### Surface energy and mean nearest-neighbour distance of films that contain aluminium

This table covers 10 films that contain aluminium. It shows surface energy and mean nearest-neighbour distance. Each value is a PET-OMat-S result from UPET 0.3.1.

| crystal | crystal structure | film | surface energy (J/m²) | mean nearest-neighbour distance (Å) |
|---|---|---|---|---|
| Al5W(10-10) | P6_322 | 12.6 Å | 2.0 | 2.7067 |
| AlRu(110) | CsCl type | 8.4 Å | 2.1 | 2.5822 |
| CrAl2FeGe2(001) | P-4m2 | 5.7 Å | 1.2 | 2.5697 |
| TiAl3Cu(11-20) | P3m1 | 6.2 Å | 1.3 | 2.5588 |
| ZnAl4Pd(100) | I422 | 6.2 Å | 0.9 | 2.5465 |
| AlCu3(001) | Pmmn | 9.0 Å | 1.4 | 2.5464 |
| Al3InCu2(110) | Fmm2 | 8.8 Å | 0.8 | 2.5437 |
| Al3CoPtIr(110) | P4mm | 6.1 Å | 1.7 | 2.5330 |
| AlNiCu(100) | I4mm | 4.4 Å | 2.0 | 2.4643 |
| Ga3AlN4(11-20) | P3m1 | 4.7 Å | 1.9 | 1.8701 |

No clear link between mean nearest-neighbour distance and surface energy appears here. Compare AlCu3(001) with Al3InCu2(110). Their mean nearest-neighbour distance values, 2.5464 Å and 2.5437 Å, nearly match. Their surface energy values, 1.4 J/m² and 0.8 J/m², clearly do not.